# Crystals of three elements: Poisson's ratio, density and minimum optical phonon frequency

Calculated here with PET-OMat-S+D3(BJ) in UPET 0.3.1: Poisson's ratio, density and minimum optical phonon frequency of 8 crystals of three elements, one row per crystal.

```
crystal   structure  Poisson's ratio  density (g/cm³)  min. optical phonon at Γ (cm⁻¹)
TaNbSb2          C2           0.3004           10.334                               63
TaNb2P3          Cm           0.2556            8.173                              115
InBiSe3      P2_1/m           0.2842            7.006                               42
LaLuO3        P-6m2           0.3605            6.097                               75
SiGeSn2         R3m           0.2403            5.009                               41
Sn3Se2S4         Cm           0.2676            4.976                               57
Ga2SeS        P-6m2           0.2261            4.523                               20
VSnS4          P3m1           0.2717            4.133                               29
```

Set side by side, minimum optical phonon frequency and density mostly move in the same direction, a higher minimum optical phonon frequency going with a higher density. Not every pair follows the tendency. The minimum optical phonon frequency of TaNb2P3 is higher than that of TaNbSb2 (115 cm⁻¹ versus 63 cm⁻¹), while its density of 8.173 g/cm³ is lower than the 10.334 g/cm³ of TaNbSb2. Mean density: 4.544 g/cm³ for the 3 crystals that contain sulfur, 7.324 g/cm³ for all others.